Computed volume per atom and density for crystals that contain vanadium

I computed the volume per atom and density of 11 crystals that contain vanadium at the r2SCAN level with VASP 6.6.1, and the table below summarizes the values. The mean atomic mass in the table is not a result of the calculations but follows directly from the chemical formula.

```
crystal             structure  volume per atom (Å³)  density (g/cm³)  mean atomic mass (u)
Ti2VWSi8                 C222                 13.42              5.7                 46.27
VClF3        cubic perovskite                 12.32              3.9                 28.68
TaVS5                  P2_1/m                 27.34              3.4                 56.03
TiV2              cubic Laves                 14.87              5.6                 49.92
V3AlC2               P6_3/mmc                 10.89              5.2                 33.97
VB2                    P6/mmm                  7.77              5.2                 24.19
V2SiGe                   Pmmm                 13.47              6.2                 50.65
Zr2VN3                 I4/mmm                 11.38              6.7                 45.90
Nb2V3Mo                  R-3m                 15.62              7.7                 72.43
Sr3V2O8                  R-3m                 14.14              4.5                 37.90
Ba2LaVCu2O8            P4/mmm                 12.90              6.6                 51.40
```

The volume per atom and the mean atomic mass mostly rise together in this table: a larger volume per atom usually goes with a higher mean atomic mass. This does not hold for Sr3V2O8 and Ba2LaVCu2O8. Although the volume per atom of Sr3V2O8 is larger (14.14 Å³ compared with 12.90 Å³), its mean atomic mass of 37.90 u is lower than the 51.40 u of Ba2LaVCu2O8.